This table gives the volume per atom and density of 11 crystals of space group Pmmn. The values are results of calculations with PBE in Quantum ESPRESSO. Unlike the other columns, the mean atomic mass requires no calculation. The formula determines it.

```
crystal   volume per atom (Å³)  density (g/cm³)  mean atomic mass (u)
WMoSi4                   13.63            7.963                  65.4
Au3Bi                    21.36           15.546                 200.0
HfTiGe2                  17.64            8.743                  92.9
ZrVN2                    10.33            6.836                  42.5
ScInN2                   12.23            6.373                  46.9
CsNa2BO3                 15.06            3.743                  34.0
ScGaN2                   10.64            5.566                  35.7
NbNi3                    12.38            9.023                  67.2
ZrTiGe2                  17.88            6.603                  71.1
ZrTa2C3                  11.75           11.525                  81.5
ScAlN2                   10.05            4.129                  25.0
```

Among these crystals, the volume per atom of Au3Bi is largest, namely 21.36 Å³. That of ScAlN2 is smallest, namely 10.05 Å³. A trend is visible. Crystals with a higher mean atomic mass mostly show a larger volume per atom. Compare ZrTa2C3 and CsNa2BO3. The mean atomic mass of ZrTa2C3 is higher, at 81.5 u against 34.0 u. Yet its volume per atom is smaller: 11.75 Å³ against 15.06 Å³. A single element changes in the series ScAlN2 10.05 Å³, ScGaN2 10.64 Å³, ScInN2 12.23 Å³, each time to the one below it. The volume per atom goes up each time.